**The ionisation energy and minimum direct gap of films with (001) faces that contain oxygen**

For this report, the ionisation energy and minimum direct gap of 12 films with (001) faces that contain oxygen were calculated with r2SCAN+D3(BJ)-ATM using the unnamed plane-wave code, and the results are collected in the following table.

```json
[
  {"crystal": "Zr5Si5S4O16(001)", "crystal structure": "–", "film": "13 Å, S at the surface", "ionisation energy (eV)": 6.2, "minimum direct gap (eV)": 2.0},
  {"crystal": "Mg4Zn3O7(001)", "crystal structure": "C2/m", "film": "13.4 Å", "ionisation energy (eV)": 5.5, "minimum direct gap (eV)": 2.9},
  {"crystal": "SiGeN2O(001)", "crystal structure": "P2_1", "film": "4.8 Å", "ionisation energy (eV)": 6.7, "minimum direct gap (eV)": 3.2},
  {"crystal": "TaAlO4(001)", "crystal structure": "C2/m", "film": "18.4 Å", "ionisation energy (eV)": 7.2, "minimum direct gap (eV)": 4.4},
  {"crystal": "LaBiO4(001)", "crystal structure": "C2/c", "film": "4.1 Å", "ionisation energy (eV)": 6.1, "minimum direct gap (eV)": 1.7},
  {"crystal": "ZrSiO4(001)", "crystal structure": "–", "film": "13 Å, O at the surface", "ionisation energy (eV)": 7.7, "minimum direct gap (eV)": 4.7},
  {"crystal": "ScVO4(001)", "crystal structure": "I4_1/a", "film": "5.3 Å", "ionisation energy (eV)": 8.2, "minimum direct gap (eV)": 3.3},
  {"crystal": "LaScO3(001)", "crystal structure": "Pnma", "film": "5.6 Å", "ionisation energy (eV)": 5.8, "minimum direct gap (eV)": 4.0},
  {"crystal": "ThGeO4(001)", "crystal structure": "I4_1/a", "film": "8.6 Å", "ionisation energy (eV)": 7.0, "minimum direct gap (eV)": 4.5},
  {"crystal": "CaSO4(001)", "crystal structure": "Cmcm", "film": "10.5 Å", "ionisation energy (eV)": 7.5, "minimum direct gap (eV)": 7.0},
  {"crystal": "Zr5Si5Se4O16(001)", "crystal structure": "–", "film": "13 Å, Se at the surface", "ionisation energy (eV)": 5.0, "minimum direct gap (eV)": 1.0},
  {"crystal": "NbGaO4(001)", "crystal structure": "P2/c", "film": "7.4 Å", "ionisation energy (eV)": 7.0, "minimum direct gap (eV)": 3.1}
]
```

In most cases, the crystals with a larger minimum direct gap are also the ones whose ionisation energy is higher, so the two properties tend to rise together. One exception can be seen when comparing LaScO3(001) with NbGaO4(001). Although LaScO3(001) has the larger minimum direct gap (4.0 eV against 3.1 eV), its ionisation energy of 5.8 eV is lower than that of NbGaO4(001), which is 7.0 eV. The two ends of the range of minimum direct gap are CaSO4(001), with the largest minimum direct gap of 7.0 eV, and Zr5Si5Se4O16(001), with the smallest minimum direct gap of 1.0 eV.